Longitudinal speed of sound, elastic constant C13 and Debye temperature, computed for crystals of three elements

This table covers 8 crystals of three elements. Their longitudinal speed of sound, elastic constant C13 and Debye temperature were calculated with PBE using CP2K 2026.2.

| crystal | structure | longitudinal speed of sound (km/s) | C13 (GPa) | elastic Debye temperature (K) |
|---|---|---|---|---|
| AuPS4 | I-4 | 3.2 | 22.75 | 201 |
| CdSnAs2 | I-42d | 3.8 | 36.81 | 219 |
| In3AsN2 | I-4m2 | 4.5 | 73.46 | 260 |
| ZrSiSe | P4/nmm | 5.0 | 67.43 | 376 |
| WSiGe | I4mm | 6.0 | 88.18 | 501 |
| LaAlO3 | R-3c | 7.2 | 79.20 | 628 |
| ZnSiN2 | P-6m2 | 7.3 | 136.23 | 532 |
| SiSnC2 | I-42d | 7.9 | 103.45 | 684 |

The longitudinal speed of sound ranges from 3.2 km/s for AuPS4 to 7.9 km/s for SiSnC2. The Debye temperature and the longitudinal speed of sound mostly rise together in this table. Against the trend, LaAlO3 combines a higher Debye temperature than ZnSiN2 (628 K versus 532 K) with a lower longitudinal speed of sound (7.2 km/s versus 7.3 km/s). Among the 4 crystals that contain silicon, the longitudinal speed of sound averages 6.5 km/s. The remaining crystals average 4.7 km/s.